Calculated maximum atomic spin moment and substitution energy of point defects in crystals that contain germanium

Using LDA as implemented in GPAW, the maximum atomic spin moment and substitution energy were computed for 7 point defects in crystals that contain germanium. The table summarizes these values.

```
crystal    crystal structure                      defect  max. spin moment of an atom (μB)  substitution energy (eV)
Ge3N4                   P31c   C-doped, cell of 28 atoms                             0.248                       3.5
MgGeN2                Pna2_1  Cu-doped, cell of 32 atoms                             0.455                       3.9
Si9Ge3N16                 P1   C-doped, cell of 28 atoms                             0.221                       4.2
GeC7                   P-43m  Ca-doped, cell of 64 atoms                             0.162                       8.3
Si5GeN8                   Pm   C-doped, cell of 42 atoms                             0.224                       4.2
Mg2SiGeO6                 R3  Cu-doped, cell of 40 atoms                             0.616                       5.5
Si3Ge3N8                  R3  Al-doped, cell of 28 atoms                             0.046                      −1.2
```

No clear connection between the maximum atomic spin moment and the substitution energy can be seen among these crystals. In this set, Ca-doped GeC7 stands at the top in substitution energy, with 8.3 eV, and Al-doped Si3Ge3N8 at the bottom, with −1.2 eV.

All defects considered here are neutral. Their energies are given for atoms exchanged with the pure elements.